# Formation energy, density, volume per atom and maximum zone-centre phonon frequency without LO shift in crystals of space group I4/mmm, computed values

Using UPET with PET-MAD-S 1.6, formation energy, density, volume per atom and maximum zone-centre phonon frequency without LO shift were calculated for 9 crystals of space group I4/mmm. The table gives the results.

```
crystal	formation energy (eV/atom)	density (g/cm³)	volume per atom (Å³)	max. phonon at Γ, no LO shift (cm⁻¹)
RuMo2	0.1130	10.721	15.126	248.7
Hf6Ta	0.1062	13.652	21.753	152.8
Ge5Te3S2	-0.0212	5.536	24.299	220.6
Li3In	-0.2929	3.083	18.261	362.8
ZrGa3	-0.5226	7.297	17.091	250.8
Zn2SnS3	-0.5254	5.037	18.992	304.1
Ti4CN2	-1.5583	4.997	10.990	703.8
Na3ScI4F2	-2.0949	2.520	43.459	552.4
Ba2CaCl6	-2.7675	3.268	29.782	346.0
```

The formation energy ranges from -2.7675 eV/atom for Ba2CaCl6 to 0.1130 eV/atom for RuMo2. In general, formation energy and density go up together here, with a few departures. Compare Li3In with Zn2SnS3. The formation energy of Li3In is -0.2929 eV/atom, that of Zn2SnS3 -0.5254 eV/atom, and yet the density of Li3In (3.083 g/cm³) is lower than that of Zn2SnS3 (5.037 g/cm³).